# Table of minimum direct gaps for crystals that contain oxygen

For 12 crystals that contain oxygen, the minimum direct gaps were calculated with PBE, using FLEUR. The table collects the results. The column of mean atomic masses is derived from the formulas rather than computed.

```
crystal              minimum direct gap (eV)  mean atomic mass (u)
LuTaO4 (P2/c)                          4.456                    70
LaOF (P4/nmm)                          4.718                    58
Sr2TiPbO6 (I4/m)                       1.564                    53
KLaSn2O6 (P4/mmm)                      1.680                    51
La2Al3BiO9 (Cmmm)                      3.422                    47
BaHfAl2O6 (P4/mmm)                     2.563                    47
MgZn7O8 (Pm)                           1.011                    38
ScNbO4 (P-4m2)                         2.145                    34
LaScAl2O6 (P-3m1)                      3.896                    33
SiGe3O8 (Immm)                         1.920                    31
LiNbO3 (R-3c)                          2.623                    30
Li2O (antifluorite)                    5.230                    10
```

The mean atomic mass does not follow the minimum direct gap in any clear way within this set. The minimum direct gap ranges from 1.011 eV for MgZn7O8 to 5.230 eV for Li2O.